Computed band gaps across crystals of space group P4/n

We ran PBE calculations in CP2K for 7 crystals of space group P4/n, and the table shows the resulting band gaps. The geometries going into these calculations come from a prior relaxation with PBEsol. Keep in mind that the mean atomic mass comes from the chemical formula, not from the calculations. Band gaps calculated with PBE are usually smaller than measured ones.

| crystal | mean atomic mass (u) | band gap (eV) |
|---|---|---|
| BaSrZrTiO6 | 46 | 2.51 |
| Sr5Br8Cl2 | 77 | 4.55 |
| Sc2ReO5 | 45 | 0.63 |
| Y2ReO5 | 56 | 0.86 |
| Ba5Br8Cl2 | 93 | 4.65 |
| La2ReO5 | 68 | 0.83 |
| Ca5Br8Cl2 | 61 | 4.50 |

Among the crystals in the table, Ba5Br8Cl2 has the largest band gap at 4.65 eV, and Sc2ReO5 has the smallest at 0.63 eV. Looking at band gap and mean atomic mass side by side, most crystals with a larger band gap also show a higher mean atomic mass. An example that goes the other way: the band gap of BaSrZrTiO6 (2.51 eV) is larger than that of La2ReO5 (0.83 eV), and still BaSrZrTiO6 has a lower mean atomic mass, 46 u compared with 68 u.